# Density of states near the Fermi level, Fermi velocity, density and lattice parameter a computed for a set of crystals with the bcc structure

What follows are 7 crystals with the bcc structure with their density of states near the Fermi level, Fermi velocity, density and lattice parameter a. Every value comes from our own PBE calculations in Quantum ESPRESSO.

| crystal | DOS within 0.2 eV of the Fermi level (states/eV per atom) | mean Fermi velocity (×10⁵ m/s) | density (g/cm³) | a (Å) |
|---|---|---|---|---|
| Sb | 0.636 | 14.0 | 7.45 | 3.79 |
| Hf | 1.960 | 3.9 | 13.30 | 3.55 |
| Ag | 0.288 | 13.7 | 9.95 | 3.30 |
| Ir | 1.480 | 4.5 | 21.18 | 3.11 |
| Cu | 0.316 | 10.7 | 8.83 | 2.88 |
| Mg | 0.430 | 11.3 | 1.77 | 3.58 |
| Hg | 0.195 | 9.7 | 11.69 | 3.85 |

Crystals with a higher density tend to have a lower Fermi velocity, though this is a tendency and not a strict rule. For Sb and Mg the rule breaks down. The density is 7.45 g/cm³ for Sb and 1.77 g/cm³ for Mg, while the Fermi velocity is 14.0 ×10⁵ m/s for Sb and 11.3 ×10⁵ m/s for Mg, so the Fermi velocity of Sb is higher. Of all the entries, Ir has the highest density, at 21.18 g/cm³, and Mg has the lowest, at 1.77 g/cm³.